# Band gap, density and mean nearest-neighbour distance of crystals of four elements

Calculated data: band gap, density and mean nearest-neighbour distance of 12 crystals of four elements. Method: PBE+U. Program: GPAW 26.7.0. Mean atomic mass comes from the formula alone, not from the calculations. Whether each crystal can be made is not shown by calculations like these. Some may exist only on paper.

```
crystal,band gap (eV),mean atomic mass (u),density (g/cm³),mean nearest-neighbour distance (Å)
AlGaCu2O4 (P2/m),1.5,35.97,5.427,1.91
AlInCu2O4 (P2/m),1.2,41.61,5.636,1.92
ScGaCu2O4 (P-3m1),1.1,38.22,5.141,1.92
ScInCu2O4 (P-3m1),0.9,43.86,5.337,1.94
K3Cr2AgO8 (P-3m1),2.6,32.65,3.231,1.94
LuInCu2O4 (P-3m1),0.8,60.11,6.815,1.95
KNaVF6 (F-43m),0.0,25.22,2.568,2.05
RbKVF6 (F-43m),0.0,32.17,2.480,2.13
GaCuSO (P3m1),0.0,45.33,4.777,2.15
GaCuSeO (P3m1),0.0,57.06,5.569,2.17
GaCuTeO (P3m1),0.0,69.22,6.013,2.21
Cs2NaCrF6 (Fm-3m),5.0,45.48,4.350,2.25
```

There is a tendency here. Crystals with a higher density usually have a higher mean atomic mass. Compare AlGaCu2O4 with Cs2NaCrF6. AlGaCu2O4 has the higher density (5.427 g/cm³ against 4.350 g/cm³), but its mean atomic mass is lower (35.97 u against 45.48 u).

The volume per atom of Cs2NaCrF6 is 17.362 Å³, against 11.007 Å³ for AlGaCu2O4. This is why Cs2NaCrF6 is the less dense of the two, despite its heavier atoms. Down one group: GaCuSO 4.777 g/cm³, GaCuSeO 5.569 g/cm³, GaCuTeO 6.013 g/cm³. The density rises at each step. Mean density: 2.760 g/cm³ for the 3 crystals that contain potassium, 5.452 g/cm³ for the rest. The density of LuInCu2O4 is 6.815 g/cm³, the highest here. The density of RbKVF6 is 2.480 g/cm³, the lowest here.